For 14 crystals of space group R-3m that contain nitrogen, the shear modulus and longitudinal speed of sound were computed at the PET-OMat-S level in UPET 0.3.1 and are listed here.

\begin{tabular}{lrr}
\hline
crystal & shear modulus (GPa) & longitudinal speed of sound (km/s) \\
\hline
Ga6InN7 & 119 & 6.91 \\
GdInN2 & 64 & 5.06 \\
In2TeN & 20 & 3.71 \\
In2SeN & 38 & 4.37 \\
In2SN & 42 & 4.71 \\
ZrNb3N4 & 90 & 7.01 \\
Zr3Ge3N8 & 65 & 6.70 \\
Zr5C2N3 & 145 & 7.81 \\
Sc4InN5 & 124 & 8.30 \\
VGeN2 & 106 & 6.53 \\
Zr3Hf3N8 & 73 & 6.05 \\
Sc5Al2N7 & 146 & 9.74 \\
Si5SnN8 & 205 & 10.53 \\
HfSi5N8 & 193 & 9.61 \\
\hline
\end{tabular}

In most cases, the crystals with the higher longitudinal speed of sound also showed the higher shear modulus. Comparing ZrNb3N4 with Ga6InN7 gave an exception. ZrNb3N4 had a higher longitudinal speed of sound, 7.01 km/s against 6.91 km/s, and still a shear modulus that was lower, 90 GPa against 119 GPa.

The 6 crystals that contain indium had a mean longitudinal speed of sound of 5.51 km/s, the others one of 8.00 km/s. Of the crystals in the table, Si5SnN8 had the highest longitudinal speed of sound (10.53 km/s) and In2TeN the lowest longitudinal speed of sound (3.71 km/s).